I ran PBE calculations in VASP 6.6.1 for 10 point defects in crystals that contain bismuth, and the table gives the distance to the site's neighbours and maximum gap near the Fermi level that came out of them.

<table>
<tr><th>crystal</th><th>crystal structure</th><th>defect</th><th>mean distance to neighbours (Å)</th><th>max. gap near the Fermi level (eV)</th></tr>
<tr><td>K2AgBi</td><td>Cmcm</td><td>12.5% Ge</td><td>2.58</td><td>0.23</td></tr>
<tr><td>Li2NbBiO6</td><td>R-3</td><td>8.33% P</td><td>1.99</td><td>0.39</td></tr>
<tr><td>BiTeI</td><td>–</td><td>25% Si, sheet</td><td>3.04</td><td>0.41</td></tr>
<tr><td>Bi2SeO2</td><td>I4/mmm</td><td>Br-doped, cell of 25 atoms</td><td>3.62</td><td>0.50</td></tr>
<tr><td>Bi2Se3</td><td>–</td><td>16.7% Cl, sheet</td><td>3.16</td><td>0.60</td></tr>
<tr><td>K2BiSbO6</td><td>R3</td><td>Ru-doped, cell of 40 atoms</td><td>1.95</td><td>0.67</td></tr>
<tr><td>Cu3BiS3</td><td>P2_12_12_1</td><td>Pb-doped, cell of 28 atoms</td><td>2.78</td><td>0.72</td></tr>
<tr><td>LuBi2ClO4</td><td>P4/mmm</td><td>S-doped, cell of 32 atoms</td><td>3.59</td><td>1.10</td></tr>
<tr><td>LiBiO3</td><td>R-3c</td><td>16.7% N</td><td>2.17</td><td>1.78</td></tr>
<tr><td>YBiO4</td><td>I4_1/amd</td><td>Lu-doped, cell of 24 atoms</td><td>2.38</td><td>2.09</td></tr>
</table>

I find the largest maximum gap near the Fermi level for Lu-doped YBiO4, 2.09 eV, and the smallest for K2AgBi with 12.5% Ge, 0.23 eV. If I sort the crystals by distance to the site's neighbours, the maximum gaps near the Fermi level show no clear pattern along the list. Of the crystals in the table, 6 contain oxygen. Their mean maximum gap near the Fermi level is 1.09 eV, while the others average 0.49 eV.